The table below lists the ionisation energy and minimum direct gap of 13 films that contain oxygen, all calculated with SCAN in VASP. The crystal structures had already been relaxed with LDA before these calculations were done.

| crystal | crystal structure | film | ionisation energy (eV) | minimum direct gap (eV) |
|---|---|---|---|---|
| MgCd3O4(110) | – | 14 Å, Mg at the surface | 5.361 | 0.70 |
| TaNO(001) | P2_1/c | 7.6 Å | 7.164 | 2.14 |
| Ag6SeO2(111) | – | 8 Å, Se at the surface | 5.382 | 1.32 |
| ScInO3(11-20) | R3c | 5.4 Å | 6.167 | 2.66 |
| YClO(101) | P4/nmm | 9.9 Å | 6.625 | 5.03 |
| ZrO2(100) | P4_2/nmc | 10.7 Å | 5.878 | 3.94 |
| Ag2O(111) | – | 8 Å, O at the surface | 5.163 | 0.83 |
| AlGaO3(001) | C2/m | 11.0 Å | 7.093 | 2.20 |
| SnSiO4(010) | Cmmm | 12.8 Å | 7.573 | 2.21 |
| CdO(110) | – | 14 Å, Cd at the surface | 5.915 | 0.46 |
| TiSiO4(010) | Cmmm | 15.6 Å | 7.843 | 1.26 |
| Ta2O5(110) | Cmmm | 11.0 Å | 6.815 | 3.26 |
| HfGeO4(100) | Cmmm | 12.9 Å | 8.303 | 1.79 |

For these crystals, the minimum direct gap and the ionisation energy seem to vary independently of each other. Looking at the ionisation energy, the two ends of the range are HfGeO4(100) at 8.303 eV and Ag2O(111) at 5.163 eV.